### Results of a calculation of defect formation energy, maximum shift of a host atom and outward shift of the neighbours for point defects in crystals that contain nitrogen

Collected here are the defect formation energy, maximum shift of a host atom and outward shift of the neighbours of 8 point defects in crystals that contain nitrogen. None of the values is taken from experiment, since each was obtained in a PET-OMat-S calculation with UPET 0.3.1.

| crystal | crystal structure | defect | defect formation energy (eV) | max. shift of a host atom (Å) | mean outward shift of neighbours (Å) |
|---|---|---|---|---|---|
| Sc2GaN3 | P3m1 | Sc vacancy (site 2 of 4), cell of 35 atoms | 9.6 | 0.7 | 0.3 |
| Sc4GaN5 | R-3m | Sc vacancy (site 2 of 2), cell of 39 atoms | 8.7 | 0.1 | 0.1 |
| GaAl3N4 | P3m1 | N vacancy (site 4 of 4), cell of 31 atoms | 4.7 | 0.0 | 0.0 |
| Hf2TiCN2 | P3m1 | Hf vacancy (next to 3 C and 3 N), cell of 23 atoms | 4.5 | 0.1 | 0.1 |
| Al3P2N | P3m1 | Al vacancy (next to 3 N and 1 P), cell of 23 atoms | 4.5 | 0.4 | 0.2 |
| Mg2SiSnN4 | Pc | N vacancy (site 1 of 4), cell of 31 atoms | 3.9 | 0.1 | 0.1 |
| HfTi3N4 | P4/mmm | Ti vacancy (site 1 of 2), cell of 31 atoms | 2.8 | 0.1 | 0.1 |
| B5AsP2N2 | Cm | P-on-B antisite (site 3 of 5), cell of 40 atoms | 1.9 | 0.5 | 0.2 |

Within the table, the Sc vacancy in Sc2GaN3 has the largest maximum shift of a host atom, at 0.7 Å, while the N vacancy in GaAl3N4 has the smallest, at 0.0 Å. The outward shift of the neighbours and the maximum shift of a host atom broadly rise together: crystals whose outward shift of the neighbours is larger usually also have a larger maximum shift of a host atom. All defects considered are neutral, with energies given for atoms exchanged with the pure elements.